C-axis Drude plasma energy, c-axis product of resistivity and mean free path and density of states near the Fermi level of crystals that contain titanium

For 7 crystals that contain titanium, the following table gives the c-axis Drude plasma energy, c-axis product of resistivity and mean free path and density of states near the Fermi level as calculated with PBEsol in VASP.

\begin{tabular}{lrrr}
\hline
crystal & c-axis Drude plasma energy (eV) & c-axis product of resistivity and mean free path (×10⁻¹⁶ Ω m²) & DOS within 0.2 eV of the Fermi level (states/eV per atom) \\
\hline
TiTa2C3 (I4/mmm) & 6.7 & 8.430 & 0.31 \\
Ti2TaC2N (P-3m1) & 6.1 & 8.894 & 0.35 \\
TiAl3Ni2 (P-3m1) & 5.0 & 8.780 & 0.54 \\
Ti3MoSi2 (P-3m1) & 3.9 & 10.533 & 0.74 \\
Ti2AlW (P4/mmm) & 3.4 & 16.214 & 0.61 \\
Ti2InW (P4/mmm) & 3.4 & 14.139 & 0.66 \\
TiAlRhIr (P4mm) & 2.1 & 36.139 & 0.79 \\
\hline
\end{tabular}

The c-axis Drude plasma energy and the density of states near the Fermi level mostly pull in opposite directions here: a higher c-axis Drude plasma energy usually comes with a lower density of states near the Fermi level. Not every crystal fits, though. Ti3MoSi2 has a higher c-axis Drude plasma energy than Ti2AlW (3.9 eV against 3.4 eV), yet a higher density of states near the Fermi level (0.74 states/eV per atom against 0.61 states/eV per atom). Of all the crystals in the table, TiAlRhIr has the highest density of states near the Fermi level at 0.79 states/eV per atom, while TiTa2C3 has the lowest density of states near the Fermi level at 0.31 states/eV per atom.